Listed below are the calculated lattice parameter b, lattice parameter c and mean nearest-neighbour distance of 7 crystals of space group Fddd that contain silicon. The calculations were done with r2SCAN in the unnamed code.

```
crystal  b (Å)   c (Å)  mean nearest-neighbour distance (Å)
ZrSi2    8.702  8.9564                                 2.65
HfSi2    8.582  8.8844                                 2.63
WSi2     7.871  8.9490                                 2.59
NbSi2    8.497  8.6409                                 2.54
TaSi2    8.512  8.6053                                 2.53
TiSi2    8.232  8.5161                                 2.53
VSi2     7.962  8.3624                                 2.45
```

Of all entries, ZrSi2 shows the largest lattice parameter c, at 8.9564 Å, while VSi2 shows the smallest lattice parameter c, at 8.3624 Å. Looking down the table, one sees that the mean nearest-neighbour distance mostly follows the lattice parameter c: crystals with a larger lattice parameter c usually have a larger mean nearest-neighbour distance.

WSi2 is an exception to this trend: its lattice parameter c is larger than that of HfSi2 (8.9490 Å against 8.8844 Å), yet its mean nearest-neighbour distance is smaller (2.59 Å against 2.63 Å). The lattice parameter c goes up at some steps and down at others in the series VSi2 8.3624 Å, NbSi2 8.6409 Å, TaSi2 8.6053 Å, in which one element moves down its group while the rest stays the same.